### The density, maximum zone-centre phonon frequency without LO shift and mean nearest-neighbour distance of crystals that contain bismuth

Below you will find 8 crystals that contain bismuth. Their density, maximum zone-centre phonon frequency without LO shift and mean nearest-neighbour distance were calculated with MACE-MPA-0, and MACE was the program used. Only the mean atomic mass is not calculated here. It is simply derived from the formula of each crystal.

| crystal | structure | mean atomic mass (u) | density (g/cm³) | max. phonon at Γ, no LO shift (cm⁻¹) | mean nearest-neighbour distance (Å) |
|---|---|---|---|---|---|
| Na2Bi2SeO3 | Imm2 | 73.9 | 5.700 | 407.4 | 2.369 |
| Ba2NbBiO6 | Amm2 | 67.3 | 6.458 | 704.6 | 2.166 |
| SnBi2Te2S2 | I-4m2 | 122.3 | 6.646 | 226.2 | 2.934 |
| TiRu2BiO6 | R3 | 55.5 | 7.782 | 555.9 | 2.040 |
| AlRuBi2O6 | I4/m | 64.2 | 9.020 | 606.0 | 2.041 |
| LaBi2 | Cmce | 185.6 | 9.174 | 107.6 | 3.234 |
| Zr5Bi3Sb | P6_3/mcm | 133.9 | 9.515 | 224.2 | 2.965 |
| AuPd3SnBi | P3m1 | 140.7 | 12.372 | 130.6 | 2.806 |

Next, compare mean nearest-neighbour distance and mean atomic mass. In this table, a larger mean nearest-neighbour distance usually goes along with a higher mean atomic mass. Looking closely, SnBi2Te2S2 and AuPd3SnBi do not fit the pattern. The mean nearest-neighbour distance is 2.934 Å for SnBi2Te2S2 and 2.806 Å for AuPd3SnBi, while the mean atomic mass is 122.3 u for SnBi2Te2S2 and 140.7 u for AuPd3SnBi, so the mean atomic mass of SnBi2Te2S2 is lower. Looking down the column, LaBi2 has the largest mean nearest-neighbour distance in the table (3.234 Å), while TiRu2BiO6 has the smallest (2.040 Å).